We calculated the band gaps for 9 crystals of space group P6_3 and collected the results in the table below. The method was HSE06, and the program was VASP. As a first step, done beforehand, the crystal structures had been relaxed with PBEsol. Note for beginners: the mean atomic mass was obtained from the chemical formula alone, not from the calculations.

```
crystal   band gap (eV)  mean atomic mass (u)
GeSnO4            4.273                    43
LiIO3             4.667                    36
HfTiO4            5.769                    48
SiGeO4            6.288                    27
SbI3              1.399                   126
SbCl3             4.152                    57
TiGeO4            6.081                    31
SbBr3             2.845                    90
Y3AlCdS7          3.213                    53
```

Of all the crystals, SiGeO4 had the largest band gap (6.288 eV), while SbI3 had the smallest (1.399 eV). Next we compared the band gap with the mean atomic mass. Crystals with a larger band gap mostly had a lower mean atomic mass, though not in every case. The trend breaks for HfTiO4 and GeSnO4. Although the band gap of HfTiO4 is larger (5.769 eV, compared with 4.273 eV for GeSnO4), the mean atomic mass of HfTiO4 is higher (48 u, compared with 43 u). The band gap decreased steadily along the series SbCl3 4.152 eV, SbBr3 2.845 eV, SbI3 1.399 eV, where one element went down its group of the periodic table. The 5 crystals that contain oxygen had a mean band gap of 5.416 eV. For the other crystals the mean was 2.902 eV.